The mean nearest-neighbour distance and minimum direct gap of films with (100) faces

The table below lists the mean nearest-neighbour distance and minimum direct gap of 20 films with (100) faces, all calculated with PBEsol in Quantum ESPRESSO.

| crystal | crystal structure | film | mean nearest-neighbour distance (Å) | minimum direct gap (eV) |
|---|---|---|---|---|
| Pb2TeSe(100) | C2/m | 21.7 Å | 3.02 | 0.40 |
| In5Sb3P2(100) | Imm2 | 6.6 Å | 2.63 | 0.45 |
| Mg2Si2SeO5(100) | – | 12 Å, Se at the surface | 1.76 | 0.71 |
| ZrHfSe4(100) | I-4m2 | 7.9 Å | 2.55 | 0.72 |
| Pb6SeS5(100) | C2/m | 12.6 Å | 2.76 | 0.91 |
| NaLaCd4P4(100) | P2/m | 7.0 Å | 2.60 | 0.97 |
| Pb4TeSe2S(100) | I4/mmm | 6.2 Å | 2.80 | 1.02 |
| CdAg2SiTe4(100) | I-42m | 6.3 Å | 2.61 | 1.50 |
| Ca2SnO4(100) | Pbam | 8.6 Å | 2.13 | 1.83 |
| ZnCd2SeS2(100) | I-4m2 | 4.1 Å | 2.37 | 1.93 |
| ScGaN2(100) | Pmn2_1 | 5.0 Å | 1.92 | 1.95 |
| Li2CdSiO4(100) | C2/m | 4.8 Å | 1.87 | 2.20 |
| TiO2(100) | rutile | 9.2 Å | 1.84 | 2.41 |
| ZrBN2Cl(100) | I-4m2 | 7.8 Å | 1.73 | 2.45 |
| HfTiO4(100) | C2 | 7.3 Å | 1.87 | 3.18 |
| YAlO3(100) | Pnma | 5.3 Å | 1.91 | 3.29 |
| NbAlO4(100) | C2/m | 17.4 Å | 1.86 | 3.31 |
| LiTaO3(100) | Cmcm | 13.2 Å | 1.89 | 3.71 |
| Sc2O3(100) | C2/m | 16.9 Å | 2.03 | 3.77 |
| SiO2(100) | P2_1 | 8.7 Å | 1.62 | 5.30 |

Pb2TeSe(100) has the largest mean nearest-neighbour distance in the table, 3.02 Å, and SiO2(100) the smallest mean nearest-neighbour distance, 1.62 Å. On the whole, a larger minimum direct gap goes with a smaller mean nearest-neighbour distance in this table. For Sc2O3(100) and Mg2Si2SeO5(100) the tendency does not hold. With 3.77 eV, the minimum direct gap of Sc2O3(100) is larger than the 0.71 eV of Mg2Si2SeO5(100), yet its mean nearest-neighbour distance, 2.03 Å, is larger than 1.76 Å.